**Electron affinity, ionisation energy and band gap across films that contain oxygen**

For 11 films that contain oxygen, I ran revTPSS calculations in VASP and collected the electron affinity, ionisation energy and band gap in the table below. The crystal structures were relaxed with r2SCAN beforehand, and these calculations use those geometries.

```
crystal,crystal structure,film,electron affinity (eV),ionisation energy (eV),band gap (eV)
CsClO4(001),F-43m,4.0 Å,1.07,6.868,5.8
Al2O3(100),C2/m,11.5 Å,2.25,6.886,4.6
YOF(100),P4/nmm,9.5 Å,1.00,4.814,3.8
PbSO3(010),P2_1/m,5.3 Å,2.61,6.172,3.6
CaMoO4(001),I4_1/a,11.3 Å,3.90,7.370,3.5
SiGeO4(001),P-42_1m,5.6 Å,4.84,8.033,3.2
MgScGaO4(11-20),R3m,4.9 Å,2.32,5.491,3.2
MgTi2O5(001),Cmcm,5.0 Å,3.03,5.919,2.9
NaNO2(110),Imm2,15.2 Å,3.05,5.733,2.7
GeO2(001),rutile,5.8 Å,5.54,8.186,2.6
NaIO4(001),I4_1/a,11.7 Å,5.80,8.305,2.5
```

The band gap and the electron affinity tend to move in opposite directions in this table. CaMoO4(001) has a larger band gap than MgTi2O5(001) (3.5 eV vs. 2.9 eV), yet the electron affinity of CaMoO4(001) is larger: 3.90 eV vs. 3.03 eV. NaIO4(001) sits at the low end with a band gap of 2.5 eV, and CsClO4(001) at the high end with 5.8 eV.